Table of electronic permittivity, maximum zone-centre phonon frequency without LO shift, volume per atom and band gap for crystals of space group Amm2

Listed below are 11 crystals of space group Amm2 with their electronic permittivity, maximum zone-centre phonon frequency without LO shift, volume per atom and band gap, all calculated with PBEsol using VASP 6.6.1.

\begin{tabular}{lrrrr}
\hline
crystal & electronic relative permittivity & max. phonon at Γ, no LO shift (cm⁻¹) & volume per atom (Å³) & band gap (eV) \\
\hline
CsNbO3 & 3.932 & 826.75 & 17.009 & 3.6 \\
Li2TaNbO6 & 3.359 & 878.60 & 13.922 & 3.4 \\
NaLiTa2O6 & 4.884 & 906.45 & 12.296 & 2.5 \\
LiNbO3 & 4.926 & 710.00 & 12.266 & 2.4 \\
KNaTa2O6 & 5.409 & 875.17 & 12.509 & 2.2 \\
RbNbO3 & 5.383 & 593.93 & 13.437 & 2.1 \\
BaTiO3 & 6.028 & 519.60 & 12.848 & 2.1 \\
NaNbO3 & 5.350 & 626.92 & 12.352 & 2.0 \\
HfTiSn2O6 & 6.735 & 730.18 & 13.296 & 1.9 \\
KNbO3 & 5.585 & 574.17 & 12.829 & 1.9 \\
SrTiO3 & 6.248 & 543.45 & 11.846 & 1.9 \\
\hline
\end{tabular}

Among these crystals, the electronic permittivity is highest for HfTiSn2O6 (6.735) and lowest for Li2TaNbO6 (3.359). Crystals with a larger band gap tend to have a lower electronic permittivity.

KNaTa2O6 has a larger band gap than NaNbO3, 2.2 eV against 2.0 eV. Its electronic permittivity is nevertheless higher, 5.409 against 5.350. The electronic permittivity along LiNbO3 4.926, NaNbO3 5.350, KNbO3 5.585, RbNbO3 5.383, CsNbO3 3.932 shows no steady trend down the group. The mean electronic permittivity is 6.337 for the 3 crystals that contain titanium and 4.854 for the others.